The following table holds results for 12 sheets that contain zirconium, namely their minimum direct gap, ionisation energy and electron affinity. These were computed with r2SCAN+rVV10 in VASP. The crystal structures used here were relaxed beforehand with r2SCAN+D3(BJ).

```
crystal             form  minimum direct gap (eV)  ionisation energy (eV)  electron affinity (eV)
ZrSe3           2 layers                     0.96                    5.62                   4.951
ZrHf4Se10       2 layers                     0.84                    5.90                   5.085
ZrHf2Se6        2 layers                     0.91                    5.92                   5.102
ZrHfSe4         2 layers                     0.79                    5.93                   5.138
ZrHf3Se3S5      2 layers                     1.09                    6.24                   5.244
ZrHfS4          2 layers                     1.48                    6.74                   5.260
Zr3Se2S4        2 layers                     1.61                    6.46                   5.290
ZrMo2O8     single layer                     3.81                    9.19                   5.486
Zr2HfSnS8   single layer                     1.63                    6.87                   5.577
ZrHf2TiS8       3 layers                     0.90                    6.57                   5.663
ZrSn3S8         2 layers                     1.45                    6.97                   5.890
ZrSnS4      single layer                     1.27                    6.91                   6.267
```

The electron affinity ranges from 4.951 eV for ZrSe3 to 6.267 eV for ZrSnS4. As a general tendency, the electron affinity and the ionisation energy rise together: crystals whose electron affinity is larger usually have a higher ionisation energy. ZrMo2O8 and ZrHf2TiS8 are one counterexample. The electron affinity of ZrHf2TiS8 (5.663 eV) is larger than that of ZrMo2O8 (5.486 eV), but the ionisation energy of ZrHf2TiS8 (6.57 eV) is lower than that of ZrMo2O8 (9.19 eV). The 3 crystals that contain tin have a mean electron affinity of 5.911 eV, against 5.247 eV for the rest.